## Calculated effective hole mass, mean nearest-neighbour distance, effective electron mass and formation energy for crystals that contain hafnium

This table covers 6 crystals that contain hafnium. It shows effective hole mass, mean nearest-neighbour distance, effective electron mass and formation energy. Each value is a PBEsol result from GPAW 26.7.0.

\begin{tabular}{lrrrrr}
\hline
crystal & structure & hole mass (mₑ) & mean nearest-neighbour distance (Å) & electron mass (mₑ) & formation energy (eV/atom) \\
\hline
BaHfS3 & cubic perovskite & 0.6 & 2.682 & 0.21 & -1.8710 \\
Ba3ZrHf2O9 & P-3m1 & 1.2 & 2.258 & 0.47 & -3.3982 \\
HfSnPb2O6 & Pmm2 & 0.6 & 2.128 & 0.34 & -2.0087 \\
Hf2SiSnO8 & Pm & 1.9 & 1.952 & 0.43 & -2.7777 \\
HfSiO4 & Cmmm & 1.7 & 1.855 & 0.52 & -2.9507 \\
HfSiGe2O8 & C2/m & 1.6 & 1.854 & 0.34 & -2.3634 \\
\hline
\end{tabular}

Mean nearest-neighbour distance and effective hole mass tend to move in opposite directions. Where the mean nearest-neighbour distance is larger, the effective hole mass is mostly smaller. Take Hf2SiSnO8 and HfSiGe2O8. Hf2SiSnO8 has the larger mean nearest-neighbour distance, 1.952 Å against 1.854 Å. But its effective hole mass is larger, 1.9 mₑ against 1.6 mₑ. The largest mean nearest-neighbour distance belongs to BaHfS3 (2.682 Å). The smallest mean nearest-neighbour distance belongs to HfSiGe2O8 (1.854 Å).